## Shear modulus, longitudinal speed of sound, elastic constant C12 and elastic constant C11 of crystals of space group R-3m

The table below lists the shear modulus, longitudinal speed of sound, elastic constant C12 and elastic constant C11 of 13 crystals of space group R-3m, calculated with PET-OMat-S in UPET.

```
crystal    shear modulus (GPa)  longitudinal speed of sound (km/s)  C12 (GPa)  C11 (GPa)
LaSm                        13                                2.58       18.2       50.1
PrY                         18                                3.22       23.0       63.0
YTlSe2                      23                                3.33       20.7       71.2
NiSnTe2                     23                                3.48       35.0       96.2
In2Co3Te2                   40                                3.89       51.8      127.9
CaGe2                       35                                4.73       26.1      101.6
CrW4                       127                                5.11      190.0      443.4
CuPdO2                      40                                5.28      111.9      168.2
La2Mg17                     24                                5.37       22.5       72.8
Sc2Fe17C3                   67                                5.62       89.4      224.9
Hf5SiN8                     89                                5.78      138.1      385.7
Co2Ni2Ru                   106                                5.89      134.6      371.9
AlNi                        53                                6.03       94.2      194.8
```

The highest longitudinal speed of sound in the table belongs to AlNi (6.03 km/s), whereas the lowest longitudinal speed of sound is found for LaSm (2.58 km/s). As a rule, though not without exceptions, a higher longitudinal speed of sound is accompanied by a higher shear modulus. Against this tendency, AlNi has a higher longitudinal speed of sound than CrW4 (6.03 km/s and 5.11 km/s) but a lower shear modulus (53 GPa and 127 GPa).